Calculated values, PBEsol in the unnamed plane-wave code: formation energy and mean nearest-neighbour distance for 16 crystals that contain nickel, one row per crystal. The mean atomic mass is fixed by the formula, so it is not part of the calculated results.

| crystal | formation energy (eV/atom) | mean atomic mass (u) | mean nearest-neighbour distance (Å) |
|---|---|---|---|
| BaNiO3 (P6_3mc) | -1.7806 | 49 | 2.05 |
| LaNiBN (P4/nmm) | -1.0245 | 56 | 1.88 |
| Ti3Ni3SiGe2 (P-6) | -0.7702 | 55 | 2.41 |
| Co2NiIrSi4 (Pm) | -0.6499 | 60 | 2.28 |
| TaNi6Ir2Si3 (Pm) | -0.5048 | 83 | 2.36 |
| Ni6Ge2P (P-62m) | -0.4698 | 59 | 2.28 |
| Co3Ni3Sn4S4 (Cm) | -0.4461 | 68 | 2.29 |
| Al3NiCuIr (Cmcm) | -0.4428 | 66 | 2.46 |
| Ti5Ni3 (P4/mmm) | -0.3155 | 52 | 2.58 |
| NiRu3SiGe (Pmn2_1) | -0.2821 | 77 | 2.41 |
| Al8NiCuMo2 (P4/mmm) | -0.2280 | 44 | 2.54 |
| AlNiCu2 (Heusler) | -0.2277 | 53 | 2.47 |
| Ni2BiAsP2 (P2_1) | -0.2259 | 77 | 2.32 |
| AlNi2Mo (Heusler) | -0.1986 | 60 | 2.53 |
| CoNi3Cu2Sn6 (P-3m1) | -0.1908 | 90 | 2.54 |
| Zn5Cd2Ni5 (P-3m1) | -0.0079 | 70 | 2.49 |

The mean nearest-neighbour distance and the formation energy tend to rise together in this table, although a few rows break the pattern. One exception is Al3NiCuIr: its mean nearest-neighbour distance is larger than that of Ni2BiAsP2 (2.46 Å against 2.32 Å), yet its formation energy is lower (-0.4428 eV/atom against -0.2259 eV/atom). The same kind of break shows up for Ti5Ni3 and Zn5Cd2Ni5. With 2.58 Å, Ti5Ni3 has a larger mean nearest-neighbour distance than Zn5Cd2Ni5 with 2.49 Å, but Ti5Ni3 ends up with the lower formation energy, -0.3155 eV/atom versus -0.0079 eV/atom.